### Computed electron affinity and ionisation energy in films with (110) faces

This table summarizes calculated values of electron affinity and ionisation energy for 10 films with (110) faces. Each value comes from PBE, as implemented in VASP 6.6.1. The geometries were taken from an earlier relaxation with PBEsol.

\begin{tabular}{lrrrr}
\hline
crystal & crystal structure & film & electron affinity (eV) & ionisation energy (eV) \\
\hline
HgTe(110) & zinc blende & 11.5 Å & 4.39 & 4.79 \\
SiO2(110) & C222\_1 & 13.1 Å & 4.72 & 6.46 \\
GaCuSe2(110) & I-42d & 4.0 Å & 3.67 & 5.55 \\
AlN(110) & zinc blende & 4.6 Å & 3.56 & 5.16 \\
ZrPtGe(110) & half-Heusler & 4.3 Å & 3.87 & 4.00 \\
ZnS(110) & zinc blende & 9.5 Å & 3.52 & 6.00 \\
TiNiSi(110) & half-Heusler & 9.8 Å & 4.06 & 4.09 \\
YScN2(110) & P4/mmm & 11.7 Å & 3.15 & 3.16 \\
Si3Ge2C3(110) & Fmm2 & 4.7 Å & 4.31 & 4.43 \\
CaCl2(110) & fluorite & 4.7 Å & 1.87 & 6.63 \\
\hline
\end{tabular}

The electron affinity does not follow the ionisation energy in any recognizable way across these crystals. Among these crystals, SiO2(110) has the largest electron affinity, at 4.72 eV, while CaCl2(110) has the smallest, at 1.87 eV. The 3 crystals that contain silicon have a mean electron affinity of 4.36 eV, compared with 3.43 eV for the rest.